Listed here are 8 fluorine-doped crystals that contain oxygen together with their maximum atomic spin moment and maximum gap near the Fermi level. The values were computed with HSE06@PBE in GPAW. The structures used were those relaxed previously with PBEsol, a separate method.

```
crystal   crystal structure                     defect  max. spin moment of an atom (μB)  max. gap near the Fermi level (eV)
SiGeN2O                  Cc  F-doped, cell of 30 atoms                               0.2                                 2.1
LiAsO3                  R-3  F-doped, cell of 40 atoms                               0.2                                 2.9
CsHSO4               P2_1/c  F-doped, cell of 28 atoms                               0.2                                 3.3
LaB2ClO4                P-1  F-doped, cell of 32 atoms                               0.2                                 3.8
LaNbO4                 C2/c  F-doped, cell of 24 atoms                               0.4                                 4.0
LiTaO3                 Cmcm  F-doped, cell of 30 atoms                               0.3                                 4.3
GeO2               P4_12_12  F-doped, cell of 24 atoms                               0.2                                 2.6
Y2TaNbO8                 C2  F-doped, cell of 24 atoms                               0.5                                 4.2
```

Of all entries, F-doped LiTaO3 has the largest maximum gap near the Fermi level (4.3 eV) and F-doped SiGeN2O the smallest (2.1 eV). The data show that a larger maximum gap near the Fermi level is usually found alongside a larger maximum atomic spin moment. One departure from this concerns F-doped LaNbO4 and F-doped LiTaO3. Although the maximum atomic spin moment of F-doped LaNbO4 is larger, at 0.4 μB against 0.3 μB, its maximum gap near the Fermi level is smaller, at 4.0 eV against 4.3 eV.